# Films that contain nitrogen: calculated band gap and mean nearest-neighbour distance

The table lists the band gap and mean nearest-neighbour distance of 6 films that contain nitrogen. All values were calculated with WC in SIESTA 5.4.2.

| crystal | crystal structure | film | band gap (eV) | mean nearest-neighbour distance (Å) |
|---|---|---|---|---|
| Si3N4(0001) | P6_3/m | 4.4 Å | 1.130 | 1.6820 |
| MgZn2N2(11-20) | P-3m1 | 6.6 Å | 0.683 | 1.9013 |
| ZrN(10-10) | NiAs type | 11.0 Å | 0.000 | 2.2420 |
| AlInSbN(11-20) | P3m1 | 5.8 Å | 0.000 | 2.1216 |
| FeN(110) | zinc blende | 7.5 Å | 0.000 | 1.7765 |
| SrLi4N2(110) | I4_1/amd | 6.7 Å | 0.000 | 2.0075 |

The mean nearest-neighbour distance ranges from 1.6820 Å for Si3N4(0001) to 2.2420 Å for ZrN(10-10). Most crystals with a larger mean nearest-neighbour distance have a smaller band gap. The rule is not strict. MgZn2N2(11-20) and FeN(110) go against this tendency. The mean nearest-neighbour distance of MgZn2N2(11-20) is larger, 1.9013 Å against 1.7765 Å. Yet its band gap is larger, 0.683 eV against 0.000 eV.